The table below lists the lattice parameter a, effective hole mass and density of 9 crystals of space group P3m1 that contain sulfur, all calculated with rev-vdW-DF2 in VASP 6.6.1.

| crystal | a (Å) | hole mass (mₑ) | density (g/cm³) |
|---|---|---|---|
| WMoTe3S | 3.441 | 1.10 | 8.3 |
| Hf4Se7S | 3.720 | 0.26 | 7.3 |
| Mo4TeSe4S3 | 3.279 | 1.13 | 6.4 |
| HfSnS4 | 3.649 | 0.86 | 5.2 |
| PbSnS2 | 4.941 | 0.23 | 5.1 |
| Ga3InSe3S | 3.804 | 0.18 | 4.9 |
| HfTiS4 | 3.518 | 0.29 | 4.7 |
| ZrSn4Se2S8 | 3.715 | 0.56 | 4.6 |
| Ga3In5S8 | 3.778 | 0.54 | 4.3 |

Crystals with a larger effective hole mass tend to have a smaller lattice parameter a, though there are exceptions. Exceptions exist. For ZrSn4Se2S8, the effective hole mass is 0.56 mₑ and the lattice parameter a 3.715 Å, for HfTiS4 they are 0.29 mₑ and 3.518 Å, so the effective hole mass of ZrSn4Se2S8 is larger while its lattice parameter a is larger. The table spans lattice parameter a values from 3.279 Å for Mo4TeSe4S3 up to 4.941 Å for PbSnS2.